A look at crystals of two elements through their density, volume per atom and minimum direct gap

Here are 8 crystals of two elements, each with its density, volume per atom and minimum direct gap as calculated by PBEsol+D3(BJ). The calculations were run in SIESTA 5.4.2.

| crystal | structure | density (g/cm³) | volume per atom (Å³) | minimum direct gap (eV) |
|---|---|---|---|---|
| MgS | P3m1 | 2.086 | 22.4 | 3.425 |
| Mg2Si | antifluorite | 2.052 | 20.7 | 2.107 |
| Na2O | rutile | 2.152 | 15.9 | 1.090 |
| LuF3 | P-3m1 | 7.102 | 13.6 | 6.915 |
| CdF2 | P3_121 | 6.608 | 12.6 | 1.966 |
| PF5 | P6_3/mmc | 2.898 | 12.0 | 7.094 |
| SiC | zinc blende | 3.229 | 10.3 | 4.464 |
| GeO2 | rutile | 6.060 | 9.6 | 1.080 |

Of all the crystals in the table, PF5 has the largest minimum direct gap, at 7.094 eV, and GeO2 has the smallest, at 1.080 eV. The minimum direct gap does not appear to follow the density in any clear way for this set of crystals. Of the crystals in the table, 3 contain fluorine. Their mean minimum direct gap is 5.325 eV, against 2.433 eV for the others.